# Ionisation energy, band gap and electron affinity for a set of films that contain indium

For 8 films that contain indium, the ionisation energy, band gap and electron affinity were calculated with rev-vdW-DF2, using VASP, and the results are collected in the following table. The crystal structures had been relaxed with PBE before these calculations were made.

```
crystal           crystal structure    film  ionisation energy (eV)  band gap (eV)  electron affinity (eV)
Sc2InN3(001)                   Immm  19.4 Å                    4.03           0.46                   3.571
LiInTe2(110)                  I-42d   4.6 Å                    5.70           1.62                   4.084
InAs(11-20)                wurtzite   8.7 Å                    5.25           0.89                   4.353
In2SbAs(100)                 Pmn2_1   6.8 Å                    4.91           0.40                   4.512
In2CS(11-20)                    R3m   7.7 Å                    5.14           0.51                   4.637
AlIn2AsP2(11-20)               P3m1   6.2 Å                    5.46           0.65                   4.809
InN(10-10)                 wurtzite   9.3 Å                    5.40           0.31                   5.087
In2O3(0001)                    R-3c   9.8 Å                    6.66           1.31                   5.351
```

The band gap ranges from 0.31 eV for InN(10-10) to 1.62 eV for LiInTe2(110). Crystals with a higher ionisation energy are generally found to have a larger band gap as well, although the trend is not followed in every case. Exceptions do occur. For InN(10-10), an ionisation energy of 5.40 eV is found together with a band gap of 0.31 eV, and for Sc2InN3(001), an ionisation energy of 4.03 eV together with a band gap of 0.46 eV. Thus InN(10-10) has the higher ionisation energy, but its band gap is smaller.